**Crystals of space group P-3m1 that contain hydrogen: lattice parameter c, minimum direct gap, effective electron mass and formation energy**

The table below holds calculated values of lattice parameter c, minimum direct gap, effective electron mass and formation energy for 6 crystals of space group P-3m1 that contain hydrogen. All of them come from PBE runs in VASP.

```
crystal	c (Å)	minimum direct gap (eV)	electron mass (mₑ)	formation energy (eV/atom)
BaCaRe2H18	9.2984	3.6	1.6	-0.24
Sr2H3I	7.7176	2.7	0.6	-0.88
SrMg2SnH8	7.3132	1.9	0.4	0.07
SrCaMg2H8	7.2662	2.5	0.6	-0.21
Y2GaH9	6.9484	2.5	0.9	-0.03
Sc2GaH9	6.5171	2.3	1.2	0.01
```

The table shows a tendency for the minimum direct gap to decrease as the formation energy increases. BaCaRe2H18 breaks the pattern relative to Sr2H3I. Its formation energy is higher (-0.24 eV/atom against -0.88 eV/atom), and still its minimum direct gap is larger (3.6 eV against 2.7 eV). SrMg2SnH8 has the highest formation energy in the table, 0.07 eV/atom, and Sr2H3I the lowest, -0.88 eV/atom.